Values of volume per atom, minimum direct gap and density obtained for crystals of space group P6_3/mmc

Calculations with optB88-vdW in CP2K 2026.2 gave the volume per atom, minimum direct gap and density of 9 crystals of space group P6_3/mmc, which are collected in the table below.

| crystal | volume per atom (Å³) | minimum direct gap (eV) | density (g/cm³) |
|---|---|---|---|
| K3Sb | 42.33 | 0.4 | 2.345 |
| Na3Sb | 29.50 | 0.5 | 2.684 |
| MoSe2 | 21.63 | 1.3 | 6.497 |
| Si | 20.36 | 1.4 | 2.291 |
| Li3Sb | 19.90 | 1.9 | 2.975 |
| BaTiO3 | 13.55 | 1.7 | 5.714 |
| PbTiO3 | 13.03 | 2.0 | 7.722 |
| AlCuO2 | 10.24 | 2.5 | 4.968 |
| LiH | 9.64 | 3.6 | 0.684 |

No crystal in the table exceeded K3Sb in volume per atom (42.33 Å³), and none fell below LiH (9.64 Å³). Crystals with a larger minimum direct gap tended to have a smaller volume per atom. This tendency did not hold for Li3Sb and BaTiO3. Although Li3Sb had the larger minimum direct gap (1.9 eV against 1.7 eV), its volume per atom of 19.90 Å³ was larger than the 13.55 Å³ of BaTiO3.